Crystals that contain chromium: basal-plane product of resistivity and mean free path, formation energy and maximum zone-centre phonon frequency without LO shift

The table lists the basal-plane product of resistivity and mean free path, formation energy and maximum zone-centre phonon frequency without LO shift of 9 crystals that contain chromium, calculated with PBEsol in VASP.

| crystal | basal-plane product of resistivity and mean free path (×10⁻¹⁶ Ω m²) | formation energy (eV/atom) | max. phonon at Γ, no LO shift (cm⁻¹) |
|---|---|---|---|
| NbCrC (P3m1) | 12.0 | −0.276 | 670 |
| CrMoC2 (P-3m1) | 10.7 | −0.020 | 732 |
| CrP2 (P6/mmm) | 5.7 | 0.408 | 261 |
| CrWCN (P3m1) | 9.5 | −0.387 | 726 |
| Nb2Cr2CN (P4mm) | 7.9 | −0.653 | 645 |
| TiCrN (P3m1) | 12.2 | −1.007 | 642 |
| CrC (WC type) | 15.0 | −0.136 | 631 |
| TiCrCN (R3m) | 9.1 | −0.835 | 695 |
| NbCrSi (P3m1) | 10.2 | 0.171 | 393 |

For these crystals, basal-plane product of resistivity and mean free path and formation energy vary largely independently of one another.